Bulk modulus, transverse speed of sound and mean nearest-neighbour distance calculated for crystals that contain indium

Using MACE, the bulk modulus, transverse speed of sound and mean nearest-neighbour distance were calculated at the MACE-MPA-0+D3(BJ) level for 15 crystals that contain indium, and the values are summarised in the following table.

```json
[
  {"crystal": "In4As3P", "structure": "P-43m", "bulk modulus (GPa)": 62, "transverse speed of sound (km/s)": 2.05, "mean nearest-neighbour distance (Å)": 2.602},
  {"crystal": "Ga2In4Sb3P3", "structure": "Cm", "bulk modulus (GPa)": 57, "transverse speed of sound (km/s)": 2.10, "mean nearest-neighbour distance (Å)": 2.532},
  {"crystal": "In8As5P3", "structure": "P2", "bulk modulus (GPa)": 64, "transverse speed of sound (km/s)": 2.12, "mean nearest-neighbour distance (Å)": 2.591},
  {"crystal": "In6SbAs2P3", "structure": "Cm", "bulk modulus (GPa)": 62, "transverse speed of sound (km/s)": 2.10, "mean nearest-neighbour distance (Å)": 2.591},
  {"crystal": "Sc2AlGaIn2N6", "structure": "Pm", "bulk modulus (GPa)": 214, "transverse speed of sound (km/s)": 4.24, "mean nearest-neighbour distance (Å)": 2.157},
  {"crystal": "Al3In3Sb2As2P2", "structure": "Cm", "bulk modulus (GPa)": 67, "transverse speed of sound (km/s)": 2.38, "mean nearest-neighbour distance (Å)": 2.487},
  {"crystal": "Zn2AlGaIn2O8", "structure": "C2/m", "bulk modulus (GPa)": 164, "transverse speed of sound (km/s)": 3.42, "mean nearest-neighbour distance (Å)": 1.999},
  {"crystal": "Y5Sc3In4N12", "structure": "I-4m2", "bulk modulus (GPa)": 177, "transverse speed of sound (km/s)": 4.32, "mean nearest-neighbour distance (Å)": 2.305},
  {"crystal": "AlInCu2O4", "structure": "P-3m1", "bulk modulus (GPa)": 137, "transverse speed of sound (km/s)": 2.71, "mean nearest-neighbour distance (Å)": 1.905},
  {"crystal": "ScTa2InO8", "structure": "P2", "bulk modulus (GPa)": 171, "transverse speed of sound (km/s)": 3.01, "mean nearest-neighbour distance (Å)": 1.965},
  {"crystal": "YSc2InN4", "structure": "R3m", "bulk modulus (GPa)": 184, "transverse speed of sound (km/s)": 4.58, "mean nearest-neighbour distance (Å)": 2.300},
  {"crystal": "ScInN2", "structure": "R3m", "bulk modulus (GPa)": 128, "transverse speed of sound (km/s)": 2.87, "mean nearest-neighbour distance (Å)": 2.112},
  {"crystal": "Al3InO6", "structure": "Pc", "bulk modulus (GPa)": 219, "transverse speed of sound (km/s)": 4.71, "mean nearest-neighbour distance (Å)": 1.903},
  {"crystal": "AlGa2InO6", "structure": "Cm", "bulk modulus (GPa)": 142, "transverse speed of sound (km/s)": 3.06, "mean nearest-neighbour distance (Å)": 1.880},
  {"crystal": "MgIn4CdO8", "structure": "F-43m", "bulk modulus (GPa)": 132, "transverse speed of sound (km/s)": 2.80, "mean nearest-neighbour distance (Å)": 2.139}
]
```

In general, the transverse speed of sound tends to be higher where the bulk modulus is higher. AlInCu2O4 and ScInN2 depart from this pattern: with 137 GPa against 128 GPa, AlInCu2O4 has the higher bulk modulus, yet its transverse speed of sound of 2.71 km/s is lower than the 2.87 km/s found for ScInN2. Crystals that contain phosphorus, of which there are 5, show a mean transverse speed of sound of 2.15 km/s, against 3.57 km/s for the rest of the table.